# Crystals that contain oxygen: volume per atom, band gap on the k-point mesh, formation energy and net spin moment per atom

The table lists volume per atom, band gap on the k-point mesh, formation energy and net spin moment per atom for 12 crystals that contain oxygen, calculated with PBE+U in VASP 6.6.1. Zero stands for any gap under 0.1 eV.

```json
[
  {"crystal": "Cs3VGe2O7 (C2/c)", "volume per atom (Å³)": 21.54, "gap on the k-point mesh (eV)": 2.1, "formation energy (eV/atom)": -2.19, "net moment per atom (μB)": 0.00},
  {"crystal": "Rb2KFeO3 (C2/m)", "volume per atom (Å³)": 20.55, "gap on the k-point mesh (eV)": 2.3, "formation energy (eV/atom)": -1.61, "net moment per atom (μB)": 0.00},
  {"crystal": "Cs2K2Mn3O5 (P-1)", "volume per atom (Å³)": 19.49, "gap on the k-point mesh (eV)": 1.4, "formation energy (eV/atom)": -1.68, "net moment per atom (μB)": 0.00},
  {"crystal": "Gd3BrO4 (Cmcm)", "volume per atom (Å³)": 18.58, "gap on the k-point mesh (eV)": 4.0, "formation energy (eV/atom)": -3.66, "net moment per atom (μB)": 0.00},
  {"crystal": "Na4Cr2Tl2O7 (P2/c)", "volume per atom (Å³)": 16.87, "gap on the k-point mesh (eV)": 1.6, "formation energy (eV/atom)": -1.71, "net moment per atom (μB)": 0.27},
  {"crystal": "Sr3CrInO6 (R-3c)", "volume per atom (Å³)": 14.29, "gap on the k-point mesh (eV)": 2.5, "formation energy (eV/atom)": -2.75, "net moment per atom (μB)": 0.00},
  {"crystal": "MnSeO5 (C2/c)", "volume per atom (Å³)": 13.34, "gap on the k-point mesh (eV)": 0.0, "formation energy (eV/atom)": -1.26, "net moment per atom (μB)": 0.43},
  {"crystal": "MnNiMo2O8 (C2/m)", "volume per atom (Å³)": 13.26, "gap on the k-point mesh (eV)": 2.1, "formation energy (eV/atom)": -1.96, "net moment per atom (μB)": 0.58},
  {"crystal": "V4Co2O9F3 (C2)", "volume per atom (Å³)": 11.07, "gap on the k-point mesh (eV)": 1.1, "formation energy (eV/atom)": -2.31, "net moment per atom (μB)": 0.50},
  {"crystal": "FeNi2ReO6 (R3)", "volume per atom (Å³)": 10.58, "gap on the k-point mesh (eV)": 0.0, "formation energy (eV/atom)": -1.55, "net moment per atom (μB)": 0.30},
  {"crystal": "V4Fe3AgO12 (R-3)", "volume per atom (Å³)": 10.49, "gap on the k-point mesh (eV)": 0.6, "formation energy (eV/atom)": -1.96, "net moment per atom (μB)": 0.75},
  {"crystal": "LiMn3Co4O12 (Im-3)", "volume per atom (Å³)": 9.60, "gap on the k-point mesh (eV)": 0.0, "formation energy (eV/atom)": -1.52, "net moment per atom (μB)": 0.90}
]
```

- The net spin moment per atom is mostly smaller where the volume per atom is larger.
- Compare MnNiMo2O8 with FeNi2ReO6. With 13.26 Å³, MnNiMo2O8 has the larger volume per atom (against 10.58 Å³), yet its net spin moment per atom of 0.58 μB is larger than the 0.30 μB of FeNi2ReO6.
- The volume per atom of FeNi2ReO6 (10.58 Å³) is close to that of V4Fe3AgO12 (10.49 Å³). Their net spin moments per atom, 0.30 μB and 0.75 μB, are not.